### Crystals of space group Pmm2: Debye temperature, bulk modulus, shear modulus and longitudinal speed of sound

Here we have 12 crystals of space group Pmm2, and for each one the Debye temperature, bulk modulus, shear modulus and longitudinal speed of sound were calculated with PET-OMat-S, using UPET 0.3.1.

| crystal | elastic Debye temperature (K) | bulk modulus (GPa) | shear modulus (GPa) | longitudinal speed of sound (km/s) |
|---|---|---|---|---|
| Hf3V5N8 | 594.21 | 272 | 140.49 | 6.925 |
| Al5GaAsP5 | 481.50 | 79 | 45.97 | 7.037 |
| Ti3TaSi4 | 480.34 | 145 | 76.81 | 6.444 |
| Mn4Fe3CoPt4 | 364.17 | 154 | 86.64 | 4.597 |
| FeCoPt2 | 357.25 | 90 | 106.96 | 3.847 |
| CoMoSiGe | 345.67 | 178 | 47.38 | 5.507 |
| Ta5NbPtIr | 313.57 | 216 | 98.64 | 4.582 |
| AlGaIn2As2P2 | 311.73 | 61 | 33.88 | 4.870 |
| FeCuAuPt | 264.63 | 162 | 54.45 | 3.999 |
| Cu5AgSn2 | 244.05 | 97 | 29.33 | 3.899 |
| ZnAg2Au | 181.75 | 99 | 22.43 | 3.340 |
| CuAgSnBi | 140.27 | 60 | 12.60 | 2.930 |

There is a tendency here: where the bulk modulus is higher, the shear modulus is usually higher too. Compare CoMoSiGe with FeCoPt2. The bulk modulus is higher for CoMoSiGe (178 GPa against 90 GPa), but the shear modulus of CoMoSiGe is lower (47.38 GPa against 106.96 GPa).

Likewise, if you compare ZnAg2Au with Al5GaAsP5, you find that the bulk modulus of ZnAg2Au is higher, at 99 GPa versus 79 GPa, but the shear modulus of ZnAg2Au (22.43 GPa) is lower than that of Al5GaAsP5 (45.97 GPa). Averaged over the 3 crystals that contain silver, the bulk modulus is 85 GPa. For the remaining ones it is 151 GPa. Of all the crystals here, the bulk modulus is highest for Hf3V5N8 (272 GPa) and lowest for CuAgSnBi (60 GPa).